Minimum direct gaps of crystals that contain sulfur

The table holds 12 crystals that contain sulfur. It lists their minimum direct gaps. VASP was used to compute these with HSE06+D3(BJ). The geometry of each crystal was first relaxed with rev-vdW-DF2. The column for mean atomic mass needs no calculation. It follows directly from the formula.

| crystal | minimum direct gap (eV) | mean atomic mass (u) |
|---|---|---|
| Sb2TeSeS (C2/m) | 0.25 | 96 |
| Bi2TeSeS (C2/m) | 0.65 | 131 |
| P2TeSeS (C2/m) | 1.09 | 60 |
| P2S3 (Pnma) | 1.56 | 32 |
| W2SeS3 (P3m1) | 1.86 | 90 |
| AsS (C2/c) | 2.26 | 53 |
| WS2 (R3m) | 2.37 | 83 |
| GaInS2 (Cm) | 2.63 | 62 |
| Au2C2SN2O (Pm) | 3.01 | 62 |
| Cu2C2SN2O (Pm) | 3.48 | 28 |
| Ag2C2SN2O (Pm) | 3.57 | 39 |
| Li2C2SN2O (Pm) | 5.65 | 14 |

The mean atomic mass mostly falls as the minimum direct gap grows. A few crystals may break this pattern. An exception: Au2C2SN2O has a minimum direct gap of 3.01 eV, above the 1.56 eV of P2S3. Its mean atomic mass, 62 u, is higher than the 32 u of P2S3. The series Cu2C2SN2O 3.48 eV, Ag2C2SN2O 3.57 eV, Au2C2SN2O 3.01 eV replaces one element by the next in its group. The minimum direct gap shows no steady direction. Among the crystals here, 4 contain oxygen. For these, the minimum direct gap averages 3.93 eV. For all others it averages 1.58 eV.